**Outward shift of the neighbours, defect formation energy and gap between filled and empty levels in a set of point defects in crystals that contain tellurium**

I used VASP with PBE to calculate the outward shift of the neighbours, defect formation energy and gap between filled and empty levels of 10 point defects in crystals that contain tellurium, and the table lists the results.

| crystal | crystal structure | defect | mean outward shift of neighbours (Å) | defect formation energy (eV) | gap between filled and empty levels (eV) |
|---|---|---|---|---|---|
| Sb4Te3Se3 | Pm | Te-on-Sb antisite (site 3 of 4), cell of 30 atoms | 0.0 | 1.02 | 0.00 |
| RbFeTe2 | C2/c | Rb vacancy, cell of 31 atoms | 0.0 | 2.25 | 0.00 |
| TeSe5 | P1 | Se vacancy (site 1 of 5), cell of 29 atoms | -0.1 | 1.18 | 0.00 |
| LaCuTeO | P4/nmm | Cu vacancy, cell of 31 atoms | 0.0 | -0.09 | 0.00 |
| CdPbTeSe | R3m | Te-on-Se antisite, −0.5% biaxial strain in the (0001) plane, cell of 28 atoms | 0.1 | 0.41 | 0.07 |
| Sb2TeSe2 | – | Se vacancy (6-fold site), sheet, cell of 34 atoms | -0.1 | 1.65 | 0.25 |
| Pb2TeS | R-3m | Te vacancy, cell of 27 atoms | -0.1 | 2.03 | 0.31 |
| ZnCdTe2 | P-4m2 | Te-on-Cd antisite, cell of 32 atoms | 0.2 | 2.22 | 0.55 |
| CsRbTeBr6 | F-43m | Te vacancy, cell of 35 atoms | -0.4 | 3.76 | 0.68 |
| Mg8TeSe3S4 | P3m1 | S vacancy (site 3 of 4), cell of 47 atoms | -0.2 | 4.32 | 1.35 |

The defect formation energy is highest for the S vacancy in Mg8TeSe3S4 and lowest for the Cu vacancy in LaCuTeO, with values of 4.32 eV and -0.09 eV. Crystals with a higher defect formation energy mostly have a larger gap between filled and empty levels as well.

The Rb vacancy in RbFeTe2 does not fit this tendency: its defect formation energy is higher than that of the Se vacancy in Sb2TeSe2 (2.25 eV against 1.65 eV), yet its gap between filled and empty levels is smaller (0.00 eV against 0.25 eV). The Se vacancy in TeSe5 and the Te-on-Se antisite in CdPbTeSe also depart from the tendency. Although the defect formation energy of the Se vacancy in TeSe5 is higher, at 1.18 eV compared with 0.41 eV for the Te-on-Se antisite in CdPbTeSe, its gap between filled and empty levels (0.00 eV) is smaller than that of the Te-on-Se antisite in CdPbTeSe (0.07 eV). With a defect formation energy of 2.25 eV, the Rb vacancy in RbFeTe2 is close to the Te-on-Cd antisite in ZnCdTe2 at 2.22 eV. Their gaps between filled and empty levels, 0.00 eV and 0.55 eV, are clearly different. The energies listed are those of neutral defects, where atoms are exchanged with the pure elements.